The table covers 9 point defects in crystals that contain palladium. Its columns give the maximum atomic spin moment and density of states near the Fermi level. Every value comes from a calculation with PBEsol in FLEUR MaX-R8.1.

```
crystal	crystal structure	defect	max. spin moment of an atom (μB)	DOS within 0.4 eV of the Fermi level (states/eV per atom)
Ni2Pd	CdI2 type	25% Co	1.83	1.448
Co5Ni4Pd	P3m1	25% Fe	2.34	1.166
Fe3Co5Pd2	P3m1	16.7% Cu	2.65	1.217
Fe6PdPt	P4/mmm	16.7% Ru	2.66	1.239
Fe5Co4Pd	P4/mmm	25% Ru	2.79	1.013
Fe3Ni4Pd3Pt2	P2/m	25% Cu	3.12	0.907
CoNiPd	P3m1	25% Mn	3.28	1.132
MnFeNi4Pd2	P4/mmm	25% Cu, +0.5% biaxial strain in the (001) plane	3.48	0.788
Li2MgMnPd4	R-3m	25% In	3.58	0.444
```

Ni2Pd with 25% Co has the highest density of states near the Fermi level in the table, at 1.448 states/eV per atom. Li2MgMnPd4 with 25% In has the lowest, at 0.444 states/eV per atom. The density of states near the Fermi level tends to fall as the maximum atomic spin moment rises. It is mostly lower where the maximum atomic spin moment is larger. Fe6PdPt with 16.7% Ru is an exception. Its maximum atomic spin moment is larger than that of Co5Ni4Pd with 25% Fe, 2.66 μB against 2.34 μB. Yet its density of states near the Fermi level is higher, 1.239 states/eV per atom against 1.166 states/eV per atom.